The table gives calculated values of the change in volume per atom and distance to the site's neighbours for 13 point defects in crystals that contain molybdenum. The calculations were done in VASP 6.6.1 with r2SCAN+rVV10.

| crystal | crystal structure | defect | change in volume (%) | mean distance to neighbours (Å) |
|---|---|---|---|---|
| W3MoTe8 | Imm2 | 12.5% Bi | 0.4 | 2.885 |
| MoSe2 | P6_3/mmc | 25% Ca | 5.6 | 2.882 |
| MoTeSe | P6_3mc | 25% Sb | -1.2 | 2.861 |
| WMoTeSe3 | P3m1 | Bi-doped, cell of 36 atoms | 3.4 | 2.834 |
| Mo2TeSe3 | Imm2 | 25% Bi | 9.4 | 2.833 |
| NbMo3S8 | Pmm2 | Sb-doped, cell of 24 atoms | 2.9 | 2.831 |
| NbMo3Se8 | Pmm2 | Te-doped, cell of 24 atoms | 1.6 | 2.711 |
| W3MoTe4Se4 | Pm | Cl-doped, cell of 24 atoms | -1.7 | 2.656 |
| MoTe2 | P6_3/mmc | 25% Se | -5.3 | 2.562 |
| TiMoSe4 | P-6m2 | 25% As | -1.1 | 2.513 |
| NbMoSe2S2 | P-6m2 | V-doped, cell of 24 atoms | 0.0 | 2.486 |
| NbMoTe2Se2 | P-6m2 | Cl-doped, cell of 24 atoms | -2.7 | 2.483 |
| Mo2Te3S | Cm | 16.7% P | -5.6 | 2.408 |

There is a general tendency for the change in volume per atom and the distance to the site's neighbours to rise together, so a larger change in volume per atom usually comes with a larger distance to the site's neighbours. Mo2TeSe3 with 25% Bi departs from this tendency: its change in volume per atom is larger than that of W3MoTe8 with 12.5% Bi (9.4 % against 0.4 %), yet its distance to the site's neighbours is smaller (2.833 Å against 2.885 Å). Looking at the distance to the site's neighbours, the two ends of the range are W3MoTe8 with 12.5% Bi with 2.885 Å and Mo2Te3S with 16.7% P with 2.408 Å.